Listed below are the maximum zone-centre phonon frequency without LO shift and volume per atom of 9 crystals that contain zinc, as calculated with MACE-MPA-0 in MACE. No calculation is involved in the mean atomic mass. It is fixed by the formula.

| crystal | structure | max. phonon at Γ, no LO shift (cm⁻¹) | volume per atom (Å³) | mean atomic mass (u) |
|---|---|---|---|---|
| Lu2ZnS4 | spinel | 352.41 | 22.71 | 77.7 |
| Zn5CdTeS5 | P3m1 | 314.10 | 22.29 | 60.6 |
| ZnHgSeS | P3m1 | 247.77 | 25.19 | 94.3 |
| ZnO | zinc blende | 355.41 | 12.43 | 40.7 |
| KErZnH6 | P3m1 | 1438.57 | 10.08 | 30.9 |
| Mg6ZnCdO8 | C2/m | 576.94 | 10.21 | 28.2 |
| ZnCdTe2 | R3m | 157.85 | 33.24 | 108.2 |
| MgZn4CdO6 | P3m1 | 556.85 | 13.06 | 41.2 |
| ZnSiTe3 | R3c | 256.50 | 26.96 | 95.3 |

The volume per atom and the maximum zone-centre phonon frequency without LO shift tend to move in opposite directions: where the volume per atom is larger, the maximum zone-centre phonon frequency without LO shift is usually lower. Lu2ZnS4 and Zn5CdTeS5 go against this tendency. With a volume per atom of 22.71 Å³, Lu2ZnS4 is above Zn5CdTeS5 (22.29 Å³), while the maximum zone-centre phonon frequency without LO shift of Lu2ZnS4, 352.41 cm⁻¹, is higher than that of Zn5CdTeS5, 314.10 cm⁻¹.

Of all crystals here, ZnCdTe2 comes out with the lowest maximum zone-centre phonon frequency without LO shift, 157.85 cm⁻¹. At the other end is KErZnH6, with 1438.57 cm⁻¹. If you take only the 3 crystals that contain tellurium, the mean maximum zone-centre phonon frequency without LO shift is 242.82 cm⁻¹, compared with 587.99 cm⁻¹ for the rest. Bear in mind that some of these crystals exist only on paper, and calculations like these don't show which ones can be made.